**Computed density, onset of strong absorption and refractive index at 589 nm of selected crystals of space group R-3m**

Listed are 6 crystals of space group R-3m together with their density, onset of strong absorption and refractive index at 589 nm. The values were calculated in VASP with r2SCAN.

<table>
<tr><th>crystal</th><th>density (g/cm³)</th><th>onset of absorption above 10 per μm (eV)</th><th>refractive index at 589 nm</th></tr>
<tr><td>Ga4C3</td><td>6.0</td><td>2.63</td><td>3.59</td></tr>
<tr><td>ScAgO2</td><td>5.5</td><td>3.29</td><td>2.47</td></tr>
<tr><td>CdCN2</td><td>4.8</td><td>4.37</td><td>2.15</td></tr>
<tr><td>ZnCdC2N4</td><td>4.5</td><td>4.41</td><td>2.21</td></tr>
<tr><td>ZnCN2</td><td>4.1</td><td>4.47</td><td>2.27</td></tr>
<tr><td>Al4C3</td><td>3.0</td><td>3.77</td><td>2.85</td></tr>
</table>

In general, a higher onset of strong absorption goes together with a lower refractive index at 589 nm in this set, although the relation is not strict. An exception is ZnCN2 compared with CdCN2: its onset of strong absorption is higher, 4.47 eV against 4.37 eV, yet its refractive index at 589 nm, 2.27, is higher than the 2.15 of CdCN2. The 3 crystals that contain nitrogen have a mean onset of strong absorption of 4.42 eV, against 3.23 eV for the remaining entries.